Calculated with LDA in GPAW: effective hole mass and band gap of 9 crystals of space group C2/m. Geometries were taken from r2SCAN+D3(BJ) relaxations done before these calculations.

| crystal | hole mass (mₑ) | band gap (eV) |
|---|---|---|
| YCl3 | 1.33 | 4.23 |
| InBr3 | 1.51 | 2.22 |
| ZnPS3 | 0.62 | 1.84 |
| Al2GaTe3 | 0.41 | 1.28 |
| Sn3Se2S4 | 0.83 | 0.79 |
| PtSnS4 | 0.51 | 0.66 |
| HfSn2S6 | 0.59 | 0.46 |
| In4Se3S | 0.12 | 0.33 |
| BiCl | 0.26 | 0.32 |

Crystals with a larger effective hole mass mostly have a larger band gap as well. HfSn2S6 and Al2GaTe3 go against this. HfSn2S6 has the larger effective hole mass (0.59 mₑ against 0.41 mₑ), yet its band gap is smaller: 0.46 eV against 1.28 eV. InBr3 has the largest effective hole mass in the table, 1.51 mₑ. In4Se3S has the smallest, 0.12 mₑ.